**Bismuth-doped crystals: calculated gap between filled and empty levels and maximum atomic spin moment**

Listed below are 19 bismuth-doped crystals together with their gap between filled and empty levels and maximum atomic spin moment. These quantities were computed at the r2SCAN level, and VASP was used for all calculations. The structures used here were obtained from a preceding relaxation with PBEsol.

```
crystal,crystal structure,defect,gap between filled and empty levels (eV),max. spin moment of an atom (μB)
HfSiGeSnO8,Imm2,"Bi-doped, cell of 48 atoms",0.0,0.151
ZrO2,Ccce,"Bi-doped, +2% biaxial strain in the (110) plane, cell of 24 atoms",0.4,0.172
TiSiO4,F-43m,"Bi-doped, cell of 24 atoms",0.8,0.177
CdTe,zinc blende,"Bi-doped, cell of 32 atoms",0.0,0.180
Sr3HfTi2O9,Cmmm,"Bi-doped, cell of 30 atoms",0.3,0.198
Sn3Se5S,–,"Bi-doped, sheet, cell of 27 atoms",0.0,0.212
Li2TiSiO5,P4/nmm,"Bi-doped, cell of 36 atoms",0.4,0.219
SbSe2,–,"Bi-doped, sheet, cell of 72 atoms",0.2,0.230
Cs4CdAsP,R3m,"Bi-doped, cell of 28 atoms",0.6,0.239
SiGeO4,C222_1,"Bi-doped, cell of 24 atoms",0.9,0.259
V2Pb3O8,C2,"Bi-doped, cell of 26 atoms",0.0,0.291
CaY2Te2Se2,P2/m,"Bi-doped, cell of 28 atoms",0.4,0.322
Y2Si2O7,C2/m,"Bi-doped, cell of 33 atoms",1.0,0.328
Cd2TeSe,R3m,"Bi-doped, cell of 28 atoms",0.1,0.377
PbI2,–,"Bi-doped, sheet, cell of 36 atoms",0.2,0.396
Zn2Cd3Se2S3,Cm,"Bi-doped, cell of 30 atoms",0.2,0.413
VCr2O6,P4_2/mnm,"Bi-doped, cell of 36 atoms",0.0,2.482
CsMnSb,P4/nmm,"Bi-doped, cell of 24 atoms",1.0,4.128
TiMnO3,R3c,"Bi-doped, cell of 40 atoms",0.0,4.387
```

The maximum atomic spin moment does not vary in any systematic way with the gap between filled and empty levels for these crystals. Of all entries, Bi-doped TiMnO3 shows the largest maximum atomic spin moment (4.387 μB) and Bi-doped HfSiGeSnO8 the smallest (0.151 μB).